### Electron affinity and band gap for a set of films with (11-20) faces

The table below lists the electron affinity and band gap of 8 films with (11-20) faces, as calculated with PBEsol in Quantum ESPRESSO.

| crystal | crystal structure | film | electron affinity (eV) | band gap (eV) |
|---|---|---|---|---|
| K4ZnAs2(11-20) | R-3m | 11.4 Å | 2.302 | 0.54 |
| CsRb3CuIrC4(11-20) | P3m1 | 5.5 Å | 0.728 | 0.44 |
| Sc3InN4(11-20) | R-3m | 6.4 Å | 3.076 | 0.96 |
| SiGe2Sn(11-20) | P3m1 | 8.2 Å, H-capped | 3.403 | 1.25 |
| Si5Sn(11-20) | P3m1 | 7.9 Å, H-capped | 3.579 | 1.09 |
| Mg5TeS4(11-20) | R-3m | 5.7 Å | 4.160 | 0.16 |
| GaIn2P3(11-20) | P3m1 | 4.1 Å | 3.720 | 1.77 |
| Ge2SnSe2S(11-20) | P3m1 | 5.9 Å | 4.153 | 0.43 |

Among the crystals listed, GaIn2P3(11-20) has the largest band gap, at 1.77 eV, and Mg5TeS4(11-20) the smallest, at 0.16 eV. The electron affinity does not appear to follow the band gap in any systematic way for the crystals listed here.